### Calculated maximum zone-centre phonon frequency without LO shift and density of crystals of three elements

The table lists the maximum zone-centre phonon frequency without LO shift and density of 15 crystals of three elements, calculated with PET-OMat-S in UPET.

| crystal | structure | max. phonon at Γ, no LO shift (cm⁻¹) | density (g/cm³) |
|---|---|---|---|
| TaSi7C8 | P3m1 | 885 | 4.5 |
| TiGeO4 | Cmmm | 772 | 5.0 |
| GeSn5N8 | I-4 | 721 | 6.3 |
| NbSiC2 | P6_3mc | 708 | 4.8 |
| LiGaO2 | P4/mmm | 658 | 5.2 |
| B5Sb3As2 | Imm2 | 647 | 5.7 |
| Fe3HgC | Pm-3m | 551 | 10.7 |
| Hf4NbN5 | Immm | 529 | 12.6 |
| BaPbO3 | cubic perovskite | 522 | 7.9 |
| TaAl2Ni | I4/mmm | 314 | 8.2 |
| NiCuSi | half-Heusler | 307 | 6.2 |
| MnFe2Co | Cmmm | 295 | 8.3 |
| FeNi3Pt4 | P4mm | 236 | 15.8 |
| TaNbW2 | P4/mmm | 232 | 15.6 |
| BaAlAg2 | R-3m | 229 | 5.8 |

Crystals with a higher maximum zone-centre phonon frequency without LO shift mostly have a lower density. Exceptions exist. For Hf4NbN5, the maximum zone-centre phonon frequency without LO shift is 529 cm⁻¹ and the density 12.6 g/cm³, for BaAlAg2 they are 229 cm⁻¹ and 5.8 g/cm³, so the maximum zone-centre phonon frequency without LO shift of Hf4NbN5 is higher while its density is higher. Averaged over the 3 crystals that contain iron, the density is 11.6 g/cm³, against 7.3 g/cm³ for the others.